Table: band gap and electron affinity for films that contain barium

What follows are 8 films that contain barium with their band gap and electron affinity. Every value comes from our own PBEsol calculations in the unnamed code.

```
crystal        crystal structure                     film  band gap (eV)  electron affinity (eV)
BaO(001)               rock salt                    8.2 Å           2.08                     1.0
Ba2ZrO4(100)              I4/mmm                    4.2 Å           2.86                     1.0
BaMgF4(010)               Cmc2_1                   21.9 Å           6.68                     1.4
Ba4P2O(110)                 Cmce                   13.0 Å           0.98                     1.5
Ba2Cu2O3(100)                  –  13 Å, Ba at the surface           1.72                     1.7
Ba2SrS3(010)                Immm                    9.3 Å           2.11                     2.2
BaZn2P2(100)              I4/mmm                    4.0 Å           1.19                     2.3
BaMoO4(001)               I4_1/a                   12.6 Å           3.92                     3.0
```

As far as this table goes, the band gap and the electron affinity are not related in any obvious way. Although BaO(001) and Ba2SrS3(010) are close in band gap (2.08 eV and 2.11 eV), they are well apart in electron affinity (1.0 eV and 2.2 eV).